### Calculated elastic constant C44, Debye temperature and mean nearest-neighbour distance of crystals of space group P4/nmm

The following table covers 15 crystals of space group P4/nmm. Their elastic constant C44, Debye temperature and mean nearest-neighbour distance are not measured values but results of r2SCAN calculations that I carried out with VASP.

```
crystal  C44 (GPa)  elastic Debye temperature (K)  mean nearest-neighbour distance (Å)
NbSiBi          98                            369                                2.744
ZrSeO           94                            460                                2.432
ZrSiS           91                            561                                2.611
ZrSiSe          76                            392                                2.697
ZrAg            72                            305                                2.908
NbSiAs          66                            494                                2.611
WO3             62                            520                                1.829
MoO3            44                            577                                1.792
ThSbTe          37                            215                                3.242
SrMgSi          35                            377                                2.974
ThBiTe          30                            183                                3.268
BaMgSi          21                            285                                3.027
KMgSb           12                            233                                3.157
KMgBi           11                            183                                3.217
RbMgBi           9                            161                                3.258
```

Of the crystals in the table, MoO3 has the highest Debye temperature (577 K) and RbMgBi the lowest (161 K). Crystals with a higher Debye temperature mostly have a smaller mean nearest-neighbour distance. Compared with ZrSeO, ZrSiS has a higher Debye temperature, 561 K against 460 K. Its mean nearest-neighbour distance, however, is larger: 2.611 Å for ZrSiS and 2.432 Å for ZrSeO.